What follows is a table of 17 crystals that contain cobalt. The mean nearest-neighbour distance and elastic constant C44 given for each were calculated in MACE 0.3.16 with MACE-MPA-0.

```
crystal       structure  mean nearest-neighbour distance (Å)  C44 (GPa)
Co2RuMo          P4/mmm                               2.5985     160.72
AlCoCuRu           P4mm                               2.5075     124.50
Fe2Co3Ni3          P4mm                               2.5092     119.02
Fe4Co3Pd         P4/mmm                               2.4811     118.00
Co3IrSi4             R3                               2.3375     116.50
CoRu2Sn         Heusler                               2.6676     113.50
Co3NiCu4         P4/mmm                               2.4880     108.81
Y2AlCoO6          P-6m2                               1.9667     101.01
CoRuSi4          P4/mmm                               2.3539      83.94
FeCo2SnC         P4/mmm                               2.0675      81.18
TiNbCo6           P-6m2                               2.5001      58.80
AlCoCu             P3m1                               2.4767      58.21
Al7Co2Ni2Cu4       P3m1                               2.4290      55.73
Fe2Co2Pt            R3m                               2.5406      52.02
HfTaGaCo3         P-6m2                               2.5160      33.29
Al6CoPt           P-6m2                               2.4601      33.25
BaCoPtAs2         I-4m2                               2.6519      27.84
```

If one sorts the table by elastic constant C44, the mean nearest-neighbour distance shows no clear pattern along the list.